Longitudinal speed of sound, elastic constant C44, density and transverse speed of sound of elemental crystals

The table lists longitudinal speed of sound, elastic constant C44, density and transverse speed of sound for 10 elemental crystals. All values were calculated with rVV10 in VASP 6.6.1.

| crystal | longitudinal speed of sound (km/s) | C44 (GPa) | density (g/cm³) | transverse speed of sound (km/s) |
|---|---|---|---|---|
| Au (fcc) | 3.0 | 24 | 17.523 | 1.0 |
| Sn (diamond) | 3.4 | 24 | 5.267 | 1.9 |
| Al (fcc) | 6.7 | 39 | 2.738 | 3.5 |
| Ag (fcc) | 3.6 | 41 | 9.870 | 1.6 |
| Pd (fcc) | 4.4 | 61 | 11.210 | 1.9 |
| Cu (fcc) | 4.8 | 75 | 8.665 | 2.4 |
| Si (diamond) | 8.7 | 75 | 2.261 | 5.3 |
| Ni (fcc) | 5.9 | 124 | 8.806 | 3.2 |
| Tc (fcc) | 6.5 | 162 | 10.930 | 3.5 |
| C (diamond) | 17.9 | 550 | 3.466 | 12.2 |

Sorting by density roughly reverses the order by transverse speed of sound. The crystals with a higher density mostly show a lower transverse speed of sound. Tc and Sn form an exception. Tc has a higher density (10.930 g/cm³ against 5.267 g/cm³). Its transverse speed of sound is higher all the same (3.5 km/s against 1.9 km/s). The 3 crystals that have the diamond structure have a mean density of 3.665 g/cm³. The others average 9.963 g/cm³. For density, Au leads with 17.523 g/cm³. Si comes last with 2.261 g/cm³.